### Calculated linear thermal expansion coefficient at 300 K and longitudinal speed of sound of crystals of space group P4/mmm

In the table, 17 crystals of space group P4/mmm appear with their linear thermal expansion coefficient at 300 K and longitudinal speed of sound. Each value was calculated with PBEsol in VASP.

| crystal | linear thermal expansion at 300 K (×10⁻⁶/K) | longitudinal speed of sound (km/s) |
|---|---|---|
| TiGaN2 | 9.8 | 8.2 |
| VRh | 8.9 | 6.5 |
| NbMo3 | 5.1 | 6.4 |
| IrRu | 6.5 | 6.3 |
| ScAlRh2 | 8.9 | 6.1 |
| Ca2SeS | 14.5 | 5.7 |
| Sc2SbP | 12.9 | 5.6 |
| BaCaS2 | 18.5 | 5.1 |
| Mg4SiPb | 16.5 | 4.8 |
| CaPbS2 | 14.7 | 4.5 |
| NiCu2Hg | 15.3 | 4.4 |
| Sr2CaBiN | 13.7 | 4.4 |
| La2SbAs | 10.7 | 4.2 |
| KCu4S3 | 29.9 | 4.1 |
| BaPbF4 | 25.9 | 4.0 |
| NaSn | 30.1 | 3.6 |
| Hg2Pt | 9.9 | 3.1 |

As a rule, though not without exceptions, the crystals with the higher longitudinal speed of sound were those with the smaller linear thermal expansion coefficient at 300 K. For BaCaS2 compared with Hg2Pt, the tendency was reversed. The longitudinal speed of sound was 5.1 km/s against 3.1 km/s, while the linear thermal expansion coefficient at 300 K was 18.5 ×10⁻⁶/K against 9.9 ×10⁻⁶/K, so BaCaS2 had the higher longitudinal speed of sound and still the larger linear thermal expansion coefficient at 300 K. Of all entries, TiGaN2 had the highest longitudinal speed of sound (8.2 km/s) and Hg2Pt the lowest longitudinal speed of sound (3.1 km/s).